Results for crystals of space group R-3m: elastic constant C13 and bulk modulus

SIESTA was used with LDA to calculate the elastic constant C13 and bulk modulus of 15 crystals of space group R-3m. The table gives the results. The mean atomic mass is not a calculated result. It follows from the formula.

| crystal | C13 (GPa) | bulk modulus (GPa) | mean atomic mass (u) |
|---|---|---|---|
| AlAu | 131.7 | 129.99 | 112.0 |
| Ag3Au2 | 119.0 | 158.11 | 143.5 |
| Mg2ZnCdO4 | 112.1 | 179.01 | 36.3 |
| InAgO2 | 101.9 | 135.99 | 63.7 |
| BaZrN2 | 80.7 | 158.56 | 64.1 |
| AlAg | 79.1 | 118.72 | 67.4 |
| NbInS4 | 65.2 | 90.35 | 56.0 |
| CdPbSe2 | 54.6 | 69.22 | 119.4 |
| SiC | 51.2 | 204.91 | 20.0 |
| CaPbSe2 | 44.6 | 58.18 | 101.3 |
| SnPbTe2 | 38.3 | 49.90 | 145.3 |
| LiAgH2 | 35.1 | 72.57 | 29.2 |
| CsCd4P3 | 33.9 | 56.87 | 84.4 |
| LiYTe2 | 22.9 | 39.90 | 87.8 |
| Zn3CdCl8 | 13.7 | 30.54 | 49.3 |

- SiC has the highest bulk modulus in the table, at 204.91 GPa. Zn3CdCl8 has the lowest, at 30.54 GPa.
- The bulk modulus tends to follow the elastic constant C13. It is mostly higher where the elastic constant C13 is higher.
- AlAu is an exception. Its elastic constant C13 is higher than that of SiC, 131.7 GPa against 51.2 GPa. Yet its bulk modulus is lower, 129.99 GPa against 204.91 GPa.
- The mean bulk modulus is 59.10 GPa for the 3 crystals that contain lead. It is 114.63 GPa for the remaining ones.